For 11 point defects in crystals that contain vanadium, we calculated the distance to the site's neighbours and density of states near the Fermi level with r2SCAN+rVV10, using the unnamed code. The results are given below.

| crystal | crystal structure | defect | mean distance to neighbours (Å) | DOS within 0.4 eV of the Fermi level (states/eV per atom) |
|---|---|---|---|---|
| VRu | CsCl type | W-doped, cell of 32 atoms | 2.72 | 1.3 |
| VWS4 | P-6m2 | 6.25% Br | 2.57 | 0.3 |
| V3Co | Pm-3n | W-doped, cell of 32 atoms | 2.70 | 1.0 |
| V3Ir | Pm-3n | 25% Pt | 2.67 | 0.8 |
| V2AuPdS4 | P-3m1 | Mn-doped, cell of 32 atoms | 2.29 | 0.4 |
| VO2 | Pnma | Fe-doped, cell of 24 atoms | 1.98 | 0.5 |
| V3Si | Pm-3n | 16.7% Cr | 2.69 | 1.0 |
| VReMo2Te8 | Pmm2 | 12.5% Br | 2.64 | 0.3 |
| Ti3VAl2C2 | P3m1 | Mn-doped, cell of 32 atoms | 2.09 | 0.4 |
| V3Cu2 | I4/mmm | Pd-doped, cell of 25 atoms | 2.73 | 0.7 |
| VIr3 | Cu3Au type | Co-doped, cell of 32 atoms | 2.65 | 0.6 |

The distance to the site's neighbours mostly increases together with the density of states near the Fermi level. Fe-doped VO2 departs from this trend. Its density of states near the Fermi level is higher than that of VReMo2Te8 with 12.5% Br (0.5 states/eV per atom against 0.3 states/eV per atom), yet its distance to the site's neighbours is smaller (1.98 Å against 2.64 Å). V3Si with 16.7% Cr and Pd-doped V3Cu2 likewise do not follow the tendency. The density of states near the Fermi level is higher for V3Si with 16.7% Cr (1.0 states/eV per atom) than for Pd-doped V3Cu2 (0.7 states/eV per atom), whereas the distance to the site's neighbours is smaller for V3Si with 16.7% Cr (2.69 Å) than for Pd-doped V3Cu2 (2.73 Å). The distance to the site's neighbours spans from 1.98 Å for Fe-doped VO2 to 2.73 Å for Pd-doped V3Cu2.